# Calculated mean nearest-neighbour distance and formation energy for crystals of space group R3m

Below are 9 crystals of space group R3m. Their mean nearest-neighbour distance and formation energy come from r2SCAN calculations carried out in VASP. Unlike the other columns, the mean atomic mass comes directly from the formula, not from the calculations.

| crystal | mean nearest-neighbour distance (Å) | formation energy (eV/atom) | mean atomic mass (u) |
|---|---|---|---|
| InB4N5 | 1.64 | -0.58 | 22.81 |
| GaIn3N4 | 2.08 | -0.19 | 58.78 |
| NbVBC | 2.16 | -0.52 | 41.67 |
| ZrTiNb2N4 | 2.19 | -1.56 | 47.62 |
| Si8GeC | 2.22 | 0.20 | 30.93 |
| MnCo3Ni | 2.48 | 0.02 | 58.09 |
| ZnIn4P4S | 2.48 | -0.46 | 68.06 |
| HgPbTeS | 2.74 | -0.31 | 141.86 |
| LaLuBiAs | 3.01 | -1.41 | 149.45 |

A higher mean atomic mass tends to go with a larger mean nearest-neighbour distance in this table. For GaIn3N4 and Si8GeC, the mean atomic mass is 58.78 u and 30.93 u, and the mean nearest-neighbour distance is 2.08 Å and 2.22 Å. Here the crystal with the higher mean atomic mass has the smaller mean nearest-neighbour distance, against the tendency. The mean nearest-neighbour distance ranges from 1.64 Å for InB4N5 to 3.01 Å for LaLuBiAs.